For 8 crystals of space group Pm that contain oxygen, the formation energy, minimum direct gap and density were calculated with PBEsol using VASP 6.6.1, and the results are collected in the table below. The mean atomic mass is not a calculated result but follows directly from the chemical formula.

| crystal | mean atomic mass (u) | formation energy (eV/atom) | minimum direct gap (eV) | density (g/cm³) |
|---|---|---|---|---|
| Zn3CdO4 | 47 | -1.3487 | 0.25 | 6.02 |
| Mg3Zn4CdO8 | 36 | -1.8594 | 0.85 | 4.83 |
| Sc2AlGaCd2O8 | 39 | -2.4635 | 2.00 | 5.31 |
| CdSiH2O4 | 26 | -1.6834 | 2.57 | 5.22 |
| ZrSnPb2O6 | 72 | -2.0348 | 2.58 | 8.45 |
| LiNbAlSbO6 | 34 | -2.3757 | 2.86 | 4.81 |
| RbLiH2O2 | 21 | -1.4132 | 2.99 | 2.55 |
| ScAl3O6 | 22 | -3.0255 | 3.28 | 2.52 |

There is a general tendency for the density to be higher where the mean atomic mass is higher, although the pattern is not strict. An exception is Mg3Zn4CdO8 compared with CdSiH2O4: although the mean atomic mass of Mg3Zn4CdO8 is higher (36 u against 26 u), its density is lower (4.83 g/cm³ against 5.22 g/cm³). The less dense crystal is Mg3Zn4CdO8, even though its atoms are heavier than those of CdSiH2O4. This is because they take up more space (12.365 Å³ per atom, compared with 8.209 Å³). At 8.45 g/cm³, the density of ZrSnPb2O6 exceeds that of every other entry, and at 2.52 g/cm³, the density of ScAl3O6 is below all the rest.